## Screening crystals of four elements by Debye temperature and elastic constant C33

The table below lists the Debye temperature and elastic constant C33 of 16 crystals of four elements, calculated with PET-OMat-S+D3(BJ) in UPET 0.3.1.

```
crystal	structure	elastic Debye temperature (K)	C33 (GPa)
Cs5SrCaP3	I-4m2	166.5	36
ZnAlInSe4	I-4	239.2	53
Cu2HgGeTe4	I-42m	179.5	62
MgCdGe2P4	I-4	354.1	89
Al2InAs2N	I-4m2	333.4	94
Ga2In3Sb2As3	R3m	227.2	100
In4SeC2S	I-4	297.4	102
Ga4B2Sb3As3	P3m1	262.8	140
AlGa2In3P6	P3m1	345.2	153
Al2Ga4As3P3	P3m1	380.0	162
Al2BAsP2	I-4m2	519.5	179
BaHfFe2O6	R3	424.5	193
ZrTiCo2As2	P-4m2	472.8	291
Li2TaSbO6	R3	613.1	293
Sc2AlInN4	P4/mmm	741.2	320
YScAlN3	P3m1	722.8	416
```

The Debye temperature ranges from 166.5 K for Cs5SrCaP3 to 741.2 K for Sc2AlInN4. Sorting the table by Debye temperature shows the elastic constant C33 mostly increasing along with it. Compare MgCdGe2P4 and Ga4B2Sb3As3. The Debye temperature of MgCdGe2P4 (354.1 K) is higher than that of Ga4B2Sb3As3 (262.8 K), but the elastic constant C33 of MgCdGe2P4 (89 GPa) is lower than that of Ga4B2Sb3As3 (140 GPa).